Table of volume per atom and density for crystals of space group I4/mmm that contain beryllium

For 11 crystals of space group I4/mmm that contain beryllium, the volume per atom and density were calculated with PBE, using VASP. The table collects the results. Mean atomic masses are given by the formula of each crystal and are not results of the calculations.

| crystal | volume per atom (Å³) | mean atomic mass (u) | density (g/cm³) |
|---|---|---|---|
| Be | 7.89 | 9.01 | 1.9 |
| Be6S | 14.72 | 12.30 | 1.4 |
| CaBe3 | 13.83 | 16.78 | 2.0 |
| BeS2 | 16.21 | 24.38 | 2.5 |
| ZnBe4Te | 16.42 | 38.17 | 3.9 |
| Be4Os | 9.29 | 45.26 | 8.1 |
| Be2Cd2O | 22.06 | 51.77 | 3.9 |
| Be3TeSe2 | 28.34 | 52.10 | 3.1 |
| Sr3Be | 39.38 | 67.97 | 2.9 |
| BeTe | 19.24 | 68.31 | 5.9 |
| Y2Be2Pb | 22.94 | 80.61 | 5.8 |

Crystals with a higher density mostly have a higher mean atomic mass as well. Compare Be4Os with Sr3Be: a higher density for Be4Os (8.1 g/cm³ against 2.9 g/cm³) comes with a lower mean atomic mass (45.26 u against 67.97 u). Sr3Be is less dense than Be4Os although its atoms are heavier. The reason is volume: each atom of Sr3Be takes up 39.38 Å³, against 9.29 Å³ for Be4Os. Density is mean atomic mass over volume per atom, so the extra room outweighs the extra mass.